This entry lists 7 films with (11-20) faces together with their electron affinity and band gap, which I obtained from LDA calculations in GPAW. Before these calculations I relaxed the structures with r2SCAN.

```
crystal          crystal structure    film  electron affinity (eV)  band gap (eV)
AlGaSbAs(11-20)                R3m   6.3 Å                    4.89            0.2
MgPbTeSe(11-20)                R3m   6.4 Å                    4.21            0.7
SrAlSnH(11-20)                P3m1   8.9 Å                    3.72            0.4
YTlS2(11-20)                  R-3m   5.9 Å                    3.64            0.9
GaBN2(11-20)                  P3m1   7.2 Å                    3.49            2.0
MgO(11-20)                wurtzite  16.5 Å                    2.90            3.1
Ca2PI(11-20)                  R-3m   8.6 Å                    2.72            1.4
```

There is a tendency for the electron affinity to be smaller in crystals whose band gap is larger, but it does not hold for every pair. An exception I find is MgPbTeSe(11-20), whose band gap (0.7 eV) is larger than that of SrAlSnH(11-20) (0.4 eV) while its electron affinity (4.21 eV) is larger than that of SrAlSnH(11-20) (3.72 eV). The largest electron affinity here belongs to AlGaSbAs(11-20), at 4.89 eV. At the other end is Ca2PI(11-20), with 2.72 eV.